The following table reports the lattice parameter c, volume per atom and density of states near the Fermi level of 6 crystals of the CdI2 type that contain ruthenium. All values were computed at the PBEsol level with Quantum ESPRESSO.

\begin{tabular}{lrrr}
\hline
crystal & c (Å) & volume per atom (Å³) & DOS within 0.2 eV of the Fermi level (states/eV per atom) \\
\hline
Al2Ru & 6.235 & 14.7 & 0.6 \\
PtRu2 & 6.637 & 13.9 & 1.0 \\
IrRu2 & 6.572 & 13.6 & 0.9 \\
CuRu2 & 6.387 & 13.0 & 1.1 \\
NiRu2 & 6.300 & 12.6 & 1.4 \\
Co2Ru & 6.125 & 11.5 & 1.4 \\
\hline
\end{tabular}

In general, a higher density of states near the Fermi level is accompanied by a smaller volume per atom. Not all crystals follow this pattern. The density of states near the Fermi level is higher for PtRu2 (1.0 states/eV per atom) than for IrRu2 (0.9 states/eV per atom), whereas the volume per atom of PtRu2 (13.9 Å³) is larger than that of IrRu2 (13.6 Å³). The volume per atom is largest for Al2Ru (14.7 Å³) and smallest for Co2Ru (11.5 Å³).